Computed values of electron affinity, ionisation energy and band gap: films that contain magnesium

Calculations with MS2 in VASP gave the electron affinity, ionisation energy and band gap shown here for 7 films that contain magnesium. The calculations used structures previously relaxed with PBEsol.

| crystal | crystal structure | film | electron affinity (eV) | ionisation energy (eV) | band gap (eV) |
|---|---|---|---|---|---|
| MgTa2O6(001) | P4_2/mnm | 18.4 Å | 4.8 | 7.618 | 2.87 |
| Mg2PbSe3(001) | – | 9 Å, Mg at the surface | 4.5 | 5.094 | 0.59 |
| MgGeN2(11-20) | P3m1 | 9.6 Å | 3.9 | 4.914 | 0.98 |
| MgAlGaO4(11-20) | R3m | 4.7 Å | 3.5 | 6.631 | 3.09 |
| MgZn2SnO4(010) | – | 11 Å, Sn at the surface | 3.5 | 5.573 | 2.07 |
| MgZnO2(001) | – | 11 Å, Zn at the surface | 3.0 | 4.466 | 1.48 |
| MgS(001) | rock salt | 10.4 Å | 2.3 | 5.765 | 3.46 |

Where the ionisation energy is higher, the band gap is mostly larger as well. The tendency does not hold in every case. Compare MgTa2O6(001) and MgS(001): the former has the higher ionisation energy (7.618 eV against 5.765 eV), but its band gap is smaller (2.87 eV against 3.46 eV). A further exception is Mg2PbSe3(001): its ionisation energy is higher than that of MgZnO2(001) (5.094 eV against 4.466 eV), yet its band gap is smaller (0.59 eV against 1.48 eV).